This table contains 10 films with (001) faces with their mean nearest-neighbour distance and surface energy, calculated with PET-OMAD-S in UPET.

```
crystal,crystal structure,film,mean nearest-neighbour distance (Å),surface energy (J/m²)
CrP(001),Pnma,8.8 Å,2.27,2.494
LaBi(001),rock salt,19.7 Å,3.26,0.330
WO2(001),rutile,4.0 Å,1.95,1.994
Cs2Te(001),Pnma,11.4 Å,3.65,0.157
TiSi2(001),Cmcm,8.8 Å,2.46,1.848
CoWP(001),Pnma,10.1 Å,2.24,2.606
GeO2(001),rutile,11.6 Å,1.84,2.121
PtPb4(001),Ccce,10.0 Å,2.77,0.590
MgAg2(001),Immm,8.8 Å,2.80,1.258
NbAl12(001),Im-3,7.6 Å,2.70,1.228
```

The data show a general tendency for mean nearest-neighbour distance to fall as surface energy rises. CrP(001) departs from the tendency relative to WO2(001): surface energy 2.494 J/m² against 1.994 J/m², mean nearest-neighbour distance 2.27 Å against 1.95 Å. Its mean nearest-neighbour distance is thus larger although its surface energy is higher. The largest value of mean nearest-neighbour distance belongs to Cs2Te(001) (3.65 Å), the smallest to GeO2(001) (1.84 Å).